VASP was used with PBE for all entries. The table holds net spin moment per atom and density. It covers 7 crystals that contain chromium.

| crystal | structure | net moment per atom (μB) | density (g/cm³) |
|---|---|---|---|
| CrRu2Si | Heusler | 0.501 | 9.1 |
| CrFe3 | C2/m | 0.000 | 8.3 |
| NbCrC2 | R-3m | 0.429 | 7.0 |
| La2CrFeO6 | R-3 | 0.759 | 6.6 |
| CrFeO3 | R3c | 0.000 | 5.2 |
| Cr2F5 | C2/c | 1.000 | 3.5 |
| CaCrB2O6 | R-3 | 0.200 | 3.3 |

In this set, the density does not follow the net spin moment per atom in any clear way.